In VASP, with LDA, the formation energy, effective electron mass, band gap and volume per atom were calculated for 8 crystals that contain oxygen, and the table reports the results.

```
crystal    structure  formation energy (eV/atom)  electron mass (mₑ)  band gap (eV)  volume per atom (Å³)
SiGeSn2O8        I-4                      -2.223                 0.2          1.875                   9.8
MgCdW2O8          P2                      -2.483                 2.4          3.087                  11.4
Ca2ZrPbO6     P4/mmm                      -2.669                 0.3          2.292                  13.9
Sr2ZrPbO6     P4/mmm                      -2.826                 0.3          2.111                  14.2
Th2SiGeO8      I-4m2                      -3.452                 0.7          4.411                  13.6
BaSrZr2O6      Fm-3m                      -3.673                 0.5          3.198                  14.1
LaLuAl2O6     P4/mmm                      -3.697                 0.5          3.160                   9.9
HfO2        fluorite                      -3.963                 0.8          3.727                  10.3
```

The band gap ranges from 1.875 eV for SiGeSn2O8 to 4.411 eV for Th2SiGeO8. The formation energy and the band gap tend to move in opposite directions: crystals with a higher formation energy mostly show a smaller band gap. An exception is MgCdW2O8 against Sr2ZrPbO6: MgCdW2O8 has the higher formation energy of the two (-2.483 eV/atom against -2.826 eV/atom), yet its band gap of 3.087 eV is larger than that of Sr2ZrPbO6 (2.111 eV).

Usually, LDA underestimates volumes slightly, and the densities are then slightly higher than measured.